For 21 crystals of four elements, the density, elastic constant C12, elastic constant C44 and maximum zone-centre phonon frequency without LO shift were computed with PBEsol. The program used was the unnamed code. The table summarises the results.

```
crystal               density (g/cm³)  C12 (GPa)  C44 (GPa)  max. phonon at Γ, no LO shift (cm⁻¹)
BaBiAsO6 (P312)                   6.2       97.4       33.6                                 633.8
HfNbVN3 (I4mm)                    9.7      280.2       46.2                                 703.4
TiAlNiCu (F-43m)                  6.4      143.2      109.0                                 312.6
Cd5Te2Se2S (R3m)                  5.6       37.5       12.6                                 267.3
LiTaCu2S4 (P-42m)                 4.1       12.7        5.8                                 430.8
TaNbCN (P-6m2)                   11.4      201.1      149.2                                 692.7
LaBi2ClO4 (P4/mmm)                7.8       76.7       12.1                                 505.4
ZrHfTiN3 (P3m1)                   9.2      144.3      204.3                                 558.8
TiTaV2Ge2 (P4mm)                  8.9      218.2       68.9                                 329.0
TiSnPb2O6 (Fm-3m)                 8.8      116.3       28.6                                 798.2
Ba2Ag2BiP (P-6m2)                 7.1       47.7       25.8                                 166.4
KAs4IO6 (P6/mmm)                  4.2       52.1        2.2                                 759.7
Al3In2AsP4 (R3m)                  3.7       49.9       33.3                                 454.9
ZrTaNb2N4 (P-6m2)                 9.9      200.9      182.8                                 656.4
CdPtTeSe (P4/mmm)                 9.9      115.2       15.1                                 179.4
LaBiTeO2 (I4mm)                   8.2       52.1       21.8                                 410.3
Ba2TaGaO6 (Fm-3m)                 8.0      125.2      112.9                                 786.7
Li2NbVO6 (P4/m)                   4.1      107.6       77.8                                 845.6
CdAu2SnTe4 (I-42m)                7.3       45.0       20.3                                 170.2
Ba3In2Cl2O5 (I4/mmm)              5.9       85.3       26.2                                 692.2
ZrTiVN3 (P3m1)                    6.5      153.2      214.7                                 601.8
```

Among these crystals, the elastic constant C44 is highest for ZrTiVN3 and lowest for KAs4IO6, with values of 214.7 GPa and 2.2 GPa respectively. The table suggests a connection between elastic constant C44 and elastic constant C12. Crystals with a higher elastic constant C44 usually show a higher elastic constant C12 as well.

Not every crystal fits this picture. For Al3In2AsP4 the elastic constant C44 is 33.3 GPa, which is higher than the 15.1 GPa of CdPtTeSe, but for CdPtTeSe the elastic constant C12 is 115.2 GPa, and that of Al3In2AsP4, 49.9 GPa, is lower. Another exception is found when ZrHfTiN3 is compared with HfNbVN3. The elastic constant C44 of ZrHfTiN3 is higher, at 204.3 GPa compared with 46.2 GPa for HfNbVN3, but its elastic constant C12 of 144.3 GPa is lower than the value of 280.2 GPa for HfNbVN3. If we separate the 3 crystals that contain zirconium from the rest, we find an average elastic constant C44 of 200.6 GPa for this group and 44.5 GPa for the remaining crystals.